Crystals of space group P3m1: bulk modulus and Young's modulus

Below are 14 crystals of space group P3m1. Their bulk modulus and Young's modulus come from calculations with SevenNet-l3i5+D3(BJ) in SevenNet. The mean atomic mass follows from the formula alone. It is not a result of the calculations.

| crystal | mean atomic mass (u) | bulk modulus (GPa) | Young's modulus (GPa) |
|---|---|---|---|
| GaAlN2 | 31 | 190.9 | 263.91 |
| HfSi5C6 | 33 | 195.0 | 197.94 |
| Al4As3P | 45 | 79.2 | 84.80 |
| Ge2SeS3 | 53 | 38.3 | 48.49 |
| MgZnSe2 | 62 | 53.6 | 41.23 |
| Be3Cd3Se5S | 66 | 58.1 | 36.05 |
| Al2Ga6TeSe7 | 72 | 27.3 | 32.88 |
| TiSnSe3S | 73 | 36.7 | 45.70 |
| TiSnSe4 | 80 | 31.5 | 37.38 |
| Ca2I3Br | 90 | 13.8 | 16.71 |
| MgCd3Te2Se2 | 97 | 42.6 | 30.56 |
| Ga3InTe4 | 104 | 28.4 | 30.29 |
| CaPb2I6 | 135 | 12.6 | 14.72 |
| CdPb2I6 | 143 | 13.6 | 14.35 |

- There is a trend in the table. Crystals with a higher Young's modulus tend to have a higher bulk modulus.
- Ge2SeS3 does not fit the trend when compared with Be3Cd3Se5S. It has the higher Young's modulus of the two (48.49 GPa and 36.05 GPa). However, its bulk modulus is lower (38.3 GPa and 58.1 GPa).
- One more exception is TiSnSe4 compared with MgCd3Te2Se2. Its Young's modulus is higher, 37.38 GPa against 30.56 GPa. Its bulk modulus is lower, 31.5 GPa against 42.6 GPa.
- We split the table into two groups. The 3 crystals that contain iodine have a mean bulk modulus of 13.3 GPa. The others average 71.1 GPa.

These calculations do not show whether all of these crystals can be made. Some of them exist only on paper.